For 16 point defects in crystals that contain aluminium, the maximum shift of a host atom, outward shift of the neighbours and defect formation energy were calculated with PBEsol using VASP and are given below.

```
crystal     crystal structure                                                                                       defect  max. shift of a host atom (Å)  mean outward shift of neighbours (Å)  defect formation energy (eV)
GaAlP2                    R3m  Ga-on-Al antisite (site 1 of 2), −2.4% biaxial strain in the (0001) plane, cell of 32 atoms                          0.006                                -0.004                          0.34
Al6CuRu5                 Cmmm                                                   Ru vacancy (site 2 of 3), cell of 23 atoms                          0.032                                -0.023                          1.35
AlGa2N3                  Imm2                                                          Ga-on-Al antisite, cell of 30 atoms                          0.048                                 0.047                          1.77
HfAl3                  I4/mmm                                                   Al vacancy (site 2 of 3), cell of 31 atoms                          0.065                                -0.029                          1.37
Al2CuPt                P4/mmm                                                          Cu-on-Pt antisite, cell of 32 atoms                          0.066                                -0.018                          1.66
Al2CoRh                P4/mmm                                                          Al-on-Rh antisite, cell of 32 atoms                          0.069                                 0.016                          2.49
Al6CoPt3                 P3m1                                            Co-on-Al antisite (site 4 of 6), cell of 30 atoms                          0.074                                -0.028                          2.39
Al2Ga2SiO8               C2/m                                          O vacancy (next to 2 Al and 1 Si), cell of 25 atoms                          0.093                                -0.043                          6.66
Sc3AlGaN5                I4mm                                                          Sc-on-Al antisite, cell of 50 atoms                          0.120                                 0.081                         -2.13
Al3InO6                    Cm                                                   O vacancy (next to 3 Al), cell of 29 atoms                          0.150                                -0.077                          6.66
Ba3NbAlO7                I4mm                                                    O vacancy (site 5 of 5), cell of 23 atoms                          0.160                                 0.160                          5.41
ScAlN2                   R-3m                                                                 Al vacancy, cell of 27 atoms                          0.160                                 0.152                          7.99
Sc5Al3N8                 Cmm2                                                   Al vacancy (site 1 of 2), cell of 31 atoms                          0.178                                 0.152                          8.00
Al2CoNi3                 P4mm                                                                 Co vacancy, cell of 23 atoms                          0.229                                -0.110                          0.71
Al4As3P                  Pmm2                                                                  P vacancy, cell of 31 atoms                          0.322                                -0.230                          4.15
AlGa4In3P8                 Pm                                                    P vacancy (site 2 of 8), cell of 31 atoms                          0.549                                -0.037                          3.59
```

At the extremes of outward shift of the neighbours lie the O vacancy in Ba3NbAlO7, with 0.160 Å, and the P vacancy in Al4As3P, with -0.230 Å. The maximum shift of a host atom varies without a discernible dependence on the outward shift of the neighbours.